### Computed volume per atom, density, band gap and formation energy, crystals that contain boron

For 12 crystals that contain boron, the volume per atom, density, band gap and formation energy below were calculated with PW91 in VASP 6.6.1.

```
crystal     structure  volume per atom (Å³)  density (g/cm³)  band gap (eV)  formation energy (eV/atom)
SrAl2B2S7         R32                 27.13              2.0          2.424                       −0.93
SrAl2B2O7         R32                 14.26              2.7          4.710                       −2.96
SrAl2B2Se7        R32                 31.88              3.1          1.860                       −0.64
CaSnB2O6          R-3                 11.35              4.0          3.729                       −2.52
MgSnB2O6          R-3                  9.90              4.4          3.626                       −2.40
TiB              Pnma                 10.66              4.6          0.000                       −0.83
BaSnB2O6          R-3                 13.28              4.7          3.607                       −2.50
SnPbB2O6          R-3                 12.44              5.9          3.124                       −2.08
MoB2         P6_3/mmc                  9.22              7.1          0.000                       −0.43
NiB              Cmcm                  8.13              7.1          0.000                       −0.23
NaPt3B         P6/mmm                 15.23             13.5          0.000                       −0.45
LiPt3B         P6/mmm                 14.69             13.6          0.000                       −0.50
```

- At −0.23 eV/atom, the formation energy of NiB is the highest. At −2.96 eV/atom, that of SrAl2B2O7 is the lowest.
- As a tendency, the band gap is smaller where the formation energy is higher.
- Compare SrAl2B2Se7 and TiB: SrAl2B2Se7 has the higher formation energy (−0.64 eV/atom, −0.83 eV/atom), but the larger band gap (1.860 eV, 0.000 eV).
- The formation energy grows at every step along SrAl2B2O7 −2.96 eV/atom, SrAl2B2S7 −0.93 eV/atom, SrAl2B2Se7 −0.64 eV/atom, where one element moves down its group.
- Averaged over the 5 crystals that contain oxygen, the formation energy is −2.49 eV/atom, against −0.57 eV/atom for the others.